# Crystals of space group Pmmm: density and volume per atom

The table below lists the density and volume per atom of 17 crystals of space group Pmmm, calculated with PBEsol in the unnamed code. Unlike the other columns, the mean atomic mass is not calculated but simply read off from the formula. Calculations of this type leave open whether all the crystals listed can be made, and some of them have so far existed only on paper.

```
crystal       mean atomic mass (u)  density (g/cm³)  volume per atom (Å³)
Ti3MoSi4                      44.0              5.2                14.125
TiGe3O8                       32.8              5.6                 9.683
ZrTi3N4                       36.4              6.0                 9.990
Al2CuAg                       56.3              6.4                14.637
GeSnO4                        42.6              6.5                10.872
AlCu3                         54.4              7.5                12.045
HfTi3N4                       47.3              7.9                 9.901
Hf2TiNbSi4                    76.3              8.0                15.907
ZnCd3O4                       58.3              8.0                12.149
Pb2TeS                       143.5              8.1                29.585
NiCu3                         62.3              9.4                11.023
Ni5Cu4Pd3Sn4                  83.9             10.1                13.723
CuPd2Sn                       98.8             10.9                15.102
HfTa3Si4                     104.2             11.0                15.759
Hf2TaNbC4                     84.9             11.5                12.291
TiTa3C4                       79.8             12.4                10.703
InFe3Co2Ir2                   98.1             12.4                13.107
```

For the 3 crystals that contain tantalum, the mean density is 11.6 g/cm³, and for all the others it is 8.0 g/cm³. On the whole, crystals with a higher mean atomic mass also tend to have a higher density, although the trend is not without exceptions. The tendency does not hold for Pb2TeS and TiTa3C4. With a higher mean atomic mass (143.5 u against 79.8 u), Pb2TeS still has a lower density (8.1 g/cm³ against 12.4 g/cm³). The atoms of Pb2TeS occupy more room than those of TiTa3C4, at 29.585 Å³ per atom against 10.703 Å³. Because density equals mean atomic mass divided by volume per atom, this is why Pb2TeS is less dense even though its atoms are heavier.